### Table of ionisation energy, electron affinity and minimum direct gap for films with (110) faces

I calculated the ionisation energy, electron affinity and minimum direct gap of 17 films with (110) faces with LDA, using CP2K 2026.2, and collect the results in the table below. The crystal structures were relaxed beforehand with PBE.

| crystal | crystal structure | film | ionisation energy (eV) | electron affinity (eV) | minimum direct gap (eV) |
|---|---|---|---|---|---|
| TiSnS4(110) | Imma | 7.6 Å | 6.3 | 5.8 | 0.5 |
| ZnO(110) | zinc blende | 9.8 Å | 6.4 | 5.3 | 1.1 |
| BAs(110) | zinc blende | 15.3 Å | 5.3 | 4.9 | 1.4 |
| ZrGeTe4(110) | Cmc2_1 | 7.7 Å | 5.0 | 4.6 | 0.4 |
| InSb(110) | zinc blende | 7.0 Å | 4.8 | 4.5 | 0.7 |
| GaAs(110) | zinc blende | 18.3 Å | 4.9 | 4.4 | 0.5 |
| Pb2SeS(110) | P4mm | 15.3 Å | 4.8 | 4.2 | 0.7 |
| In2AsP(110) | – | 8 Å, As at the surface | 5.0 | 4.1 | 1.0 |
| GaCuSe2(110) | I-42d | 4.0 Å | 5.7 | 4.0 | 1.8 |
| NaAlAsI(110) | Fmmm | 5.9 Å | 4.6 | 3.9 | 0.7 |
| SiC(110) | zinc blende | 10.8 Å, H-capped | 5.0 | 3.2 | 1.9 |
| Cs2KScCl6(110) | Fm-3m | 15.7 Å | 6.7 | 3.0 | 3.6 |
| Sc2AlN3(110) | I4/mmm | 4.4 Å | 3.9 | 2.9 | 1.0 |
| CsRbGeF6(110) | F-43m | 9.5 Å | 8.4 | 2.8 | 5.6 |
| SiGe(110) | zinc blende | 4.0 Å, H-capped | 4.9 | 2.7 | 2.2 |
| Y2Si2O7(110) | C2/m | 16.3 Å | 6.7 | 2.6 | 4.1 |
| CsTlICl(110) | P4mm | 7.0 Å | 5.2 | 2.0 | 3.2 |

Of the crystals in the table, TiSnS4(110) has the largest electron affinity, 5.8 eV, and CsTlICl(110) has the smallest, 2.0 eV. Crystals with a larger minimum direct gap tend to have a smaller electron affinity, although the trend is not strict. I find a departure from this tendency in BAs(110) and NaAlAsI(110). The minimum direct gap is 1.4 eV for BAs(110) and 0.7 eV for NaAlAsI(110), so it is larger for BAs(110), yet the electron affinity of BAs(110), 4.9 eV, is larger than the 3.9 eV of NaAlAsI(110). The comparison of ZnO(110) with GaAs(110) runs against the tendency too: the minimum direct gap is larger for ZnO(110) (1.1 eV) than for GaAs(110) (0.5 eV), but the electron affinity of ZnO(110) (5.3 eV) is larger than the 4.4 eV I calculate for GaAs(110). I find a mean electron affinity of 2.6 eV for the 3 crystals that contain caesium, and of 4.1 eV for the rest.